Calculated mean nearest-neighbour distance and density of crystals with the fcc structure

The following table brings together 9 crystals with the fcc structure, with mean nearest-neighbour distance and density for each, as calculated with PBE in the program SIESTA.

| crystal | mean nearest-neighbour distance (Å) | density (g/cm³) |
|---|---|---|
| Cr | 2.562 | 7.26 |
| Ru | 2.699 | 12.08 |
| Zn | 2.729 | 7.55 |
| Mo | 2.837 | 9.86 |
| Nb | 2.985 | 8.20 |
| Sc | 3.265 | 3.03 |
| In | 3.391 | 6.91 |
| Sb | 3.434 | 7.06 |
| Na | 3.741 | 1.03 |

As a rule, crystals with a higher density here have a smaller mean nearest-neighbour distance, though the pattern is not without exceptions. Mo and Cr go against the tendency: Mo has the higher density of the two (9.86 g/cm³ against 7.26 g/cm³), while its mean nearest-neighbour distance is larger (2.837 Å against 2.562 Å). The largest mean nearest-neighbour distance in the table belongs to Na, at 3.741 Å, while Cr sits at the other end with 2.562 Å.